### Calculated shear modulus, density, formation energy and Debye temperature for crystals that contain chlorine

The table below lists shear modulus, density, formation energy and Debye temperature for 10 crystals that contain chlorine, all calculated with MACE-MPA-0 in MACE 0.3.16.

```
crystal,shear modulus (GPa),density (g/cm³),formation energy (eV/atom),elastic Debye temperature (K)
Li6FeCl8 (Fm-3m),18,2.28,-1.69,347.14
La2Te2BrCl (P2_1/c),26,6.05,-1.97,222.24
Li6CdCl8 (Fm-3m),18,2.54,-1.76,328.59
La2B4BrClO8 (P1),31,4.10,-2.85,375.21
LaY3Cl12 (P-6),12,3.36,-2.42,212.48
AlCdS2Cl (P2/m),20,3.32,-0.78,282.88
La2Te2BrCl (Pmc2_1),26,6.05,-1.98,222.62
CsPbBr2Cl (P4/mmm),8,4.27,-1.52,135.61
La2Br3Cl3 (P-3),15,4.34,-2.38,199.70
Cu2BiCl (R3m),11,6.94,-0.08,153.94
```

In most cases a higher Debye temperature goes along with a higher shear modulus. Li6FeCl8 goes against this: its Debye temperature is higher than that of La2Te2BrCl (P2_1/c) (347.14 K against 222.24 K), yet its shear modulus is lower (18 GPa against 26 GPa). La2B4BrClO8 comes out on top for Debye temperature with 375.21 K, while CsPbBr2Cl sits at the bottom with 135.61 K.